Below are density, density of states near the Fermi level and mean nearest-neighbour distance of 12 crystals that contain tungsten, calculated with PBE using SIESTA 5.4.2.

| crystal | density (g/cm³) | DOS within 0.2 eV of the Fermi level (states/eV per atom) | mean nearest-neighbour distance (Å) |
|---|---|---|---|
| Ti4WC5 (R-3m) | 7.034 | 0.24 | 2.167 |
| Hf2TiWN4 (P2/m) | 12.278 | 0.34 | 2.197 |
| ZrHfW4 (F-43m) | 14.925 | 0.43 | 2.859 |
| TiWN (P3m1) | 11.047 | 0.43 | 2.100 |
| IrW (P4/mmm) | 20.593 | 0.44 | 2.776 |
| W6Mo (Fmmm) | 17.584 | 0.49 | 2.756 |
| CuW (P4/nmm) | 14.264 | 0.58 | 2.598 |
| TaNb2WGe4 (R3m) | 9.591 | 0.59 | 2.600 |
| RuW3N4 (P3m1) | 12.427 | 0.64 | 2.013 |
| AgW (Cmmm) | 14.321 | 0.71 | 2.707 |
| VWCO (P3m1) | 9.303 | 0.90 | 1.948 |
| TaNb2W (F-43m) | 13.028 | 1.09 | 2.835 |

TaNb2W tops the table in density of states near the Fermi level with 1.09 states/eV per atom, while Ti4WC5 sits at the bottom with 0.24 states/eV per atom. The density says little about the density of states near the Fermi level here. Mean density of states near the Fermi level: 0.34 states/eV per atom for the 3 crystals that contain titanium, 0.65 states/eV per atom for the others.